### Calculated longitudinal speed of sound and Poisson's ratio of crystals that contain chromium

This table gives calculated values of the longitudinal speed of sound and Poisson's ratio for 9 crystals that contain chromium. The calculations were carried out with r2SCAN in VASP 6.6.1. The mean atomic mass is not a result of the calculations. It follows directly from the chemical formula.

| crystal | longitudinal speed of sound (km/s) | mean atomic mass (u) | Poisson's ratio |
|---|---|---|---|
| ZrCrN2 (P4/mmm) | 8.242 | 43 | 0.2312 |
| CrSi2 (I4/mmm) | 9.570 | 36 | 0.1600 |
| CrIr (P4/mmm) | 6.130 | 122 | 0.2606 |
| CrSi2 (P6_222) | 9.386 | 36 | 0.1829 |
| Cr2Al (I4/mmm) | 7.715 | 44 | 0.2679 |
| VCr3 (Fm-3m) | 7.411 | 52 | 0.3228 |
| CrB3 (R-3m) | 11.010 | 21 | 0.1992 |
| Cr2Ga (I4/mmm) | 6.726 | 58 | 0.2791 |
| Cr2CdSe4 (spinel) | 4.448 | 76 | 0.3319 |

In general, the longitudinal speed of sound is lower where the Poisson's ratio is higher, with some exceptions. The comparison of VCr3 with CrIr runs against this pattern. Although VCr3 has a higher Poisson's ratio (0.3228 versus 0.2606), its longitudinal speed of sound of 7.411 km/s is higher than that of CrIr (6.130 km/s). The values of Poisson's ratio span the interval between CrSi2 (I4/mmm), at 0.1600, and Cr2CdSe4, at 0.3319.